The numbers below are calculated, not measured. They give maximum shift of a host atom, gap between filled and empty levels and defect formation energy for 8 silicon interstitials in crystals that contain germanium, from PBE runs in VASP.

```
crystal    crystal structure                                                                       defect  max. shift of a host atom (Å)  gap between filled and empty levels (eV)  defect formation energy (eV)
SiGeN2O                   Cm                                            Si interstitial, cell of 31 atoms                            1.9                                      1.31                         3.343
Zr2SiGeO8                I-4                                            Si interstitial, cell of 25 atoms                            1.5                                      1.26                         4.595
SiGe5N8                  I-4                                            Si interstitial, cell of 29 atoms                            1.1                                      1.06                         5.719
Si5GeN8                   Pm                                            Si interstitial, cell of 29 atoms                            1.1                                      1.62                         5.377
Si3Ge3N8                  R3                                            Si interstitial, cell of 29 atoms                            0.7                                      1.66                         6.654
SiGe                      Cm                                            Si interstitial, cell of 37 atoms                            0.2                                      0.00                         3.480
SiGe2Sn                P-4m2                                            Si interstitial, cell of 33 atoms                            0.2                                      0.00                         2.917
Si4Ge3Sn                  Pm  Si interstitial, +0.75% biaxial strain in the (100) plane, cell of 33 atoms                            0.1                                      0.00                         2.882
```

If you sort by gap between filled and empty levels, the defect formation energy mostly rises along with it. A larger gap between filled and empty levels tends to mean a higher defect formation energy. The trend breaks for the Si interstitial in SiGeN2O and the Si interstitial in SiGe5N8. Their gaps between filled and empty levels are 1.31 eV and 1.06 eV, their defect formation energies 3.343 eV and 5.719 eV. So the Si interstitial in SiGeN2O has the larger gap between filled and empty levels but a lower defect formation energy.

The defects are neutral. Their energies are for atoms exchanged with the pure elements.